Computed minimum direct gap, ionisation energy and electron affinity across films with (110) faces

For 9 films with (110) faces, minimum direct gap, ionisation energy and electron affinity were computed with CP2K 2026.2 at the PBE+D3(BJ) level and are collected below. Before the present calculations, each structure was relaxed with PBEsol.

| crystal | crystal structure | film | minimum direct gap (eV) | ionisation energy (eV) | electron affinity (eV) |
|---|---|---|---|---|---|
| BaSrBiCl(110) | P4/mmm | 9.9 Å | 0.49 | 3.13 | 2.6 |
| Rb4HCl3(110) | P4/mmm | 6.5 Å | 3.23 | 3.98 | 0.8 |
| LiZnN(110) | half-Heusler | 5.2 Å | 0.74 | 4.04 | 3.3 |
| Mg3ZnO4(110) | P4/mmm | 6.3 Å | 2.95 | 4.80 | 2.5 |
| MgSiN2(110) | I-42d | 4.9 Å | 2.21 | 5.08 | 3.1 |
| InN(110) | zinc blende | 5.3 Å | 0.77 | 5.15 | 4.5 |
| GaP(110) | zinc blende | 17.3 Å | 1.72 | 5.30 | 4.2 |
| MgS(110) | rock salt | 11.0 Å | 1.62 | 5.31 | 3.7 |
| BP(110) | zinc blende | 8.0 Å | 1.21 | 5.74 | 5.1 |

Crystals with a larger electron affinity tend to have a higher ionisation energy as well. An exception is InN(110), whose electron affinity of 4.5 eV exceeds that of MgS(110) (3.7 eV), yet whose ionisation energy (5.15 eV) is lower than that of MgS(110) (5.31 eV). Among all entries, BP(110) has the largest electron affinity at 5.1 eV, while Rb4HCl3(110) has the smallest at 0.8 eV.